Effective hole mass, minimum direct gap and effective electron mass for a set of crystals that contain gallium

For 13 crystals that contain gallium, the effective hole mass, minimum direct gap and effective electron mass were calculated with optB88-vdW, using CP2K, and are given in the following table.

```
crystal	hole mass (mₑ)	minimum direct gap (eV)	electron mass (mₑ)
Ga2CdS4 (spinel)	0.74	1.18	0.092
GaAlN2 (P3m1)	0.62	2.66	0.227
Al6GaAs6P (R3m)	0.22	1.32	0.110
GaAlSb2 (P-4m2)	0.06	0.30	0.024
AlGa4P5 (I-4m2)	0.22	1.57	0.126
AlGa2As2P (I-4m2)	0.14	0.93	0.062
AlGa4P5 (R3m)	0.21	1.48	0.110
Al3Ga2InP6 (P3m1)	0.36	1.00	0.139
GaAlAs2 (P-4m2)	0.12	0.76	0.055
LiGaS2 (I-42d)	0.60	2.74	0.342
GaSe (C2/m)	0.29	1.19	0.248
YGaN2 (P-4m2)	1.51	1.62	0.208
Na2GaInS4 (I-4)	0.64	2.00	0.274
```

A larger minimum direct gap goes, as a rule, with a larger effective electron mass. The tendency does not hold for AlGa4P5 (I-4m2) and GaSe. With a minimum direct gap of 1.57 eV, AlGa4P5 (I-4m2) exceeds GaSe (1.19 eV), but the effective electron mass of AlGa4P5 (I-4m2), 0.126 mₑ, is smaller than that of GaSe, 0.248 mₑ.

Of all crystals listed, LiGaS2 has the largest minimum direct gap (2.74 eV) and GaAlSb2 the smallest (0.30 eV). Although the minimum direct gap of Ga2CdS4 (1.18 eV) is close to that of GaSe (1.19 eV), their effective electron mass differs markedly: 0.092 mₑ against 0.248 mₑ. The 3 crystals that contain sulfur have a mean minimum direct gap of 1.97 eV. For the remaining crystals the mean is 1.28 eV. Not all of these crystals are necessarily accessible in practice. Calculations of this kind do not settle the question, and some of the crystals exist only on paper.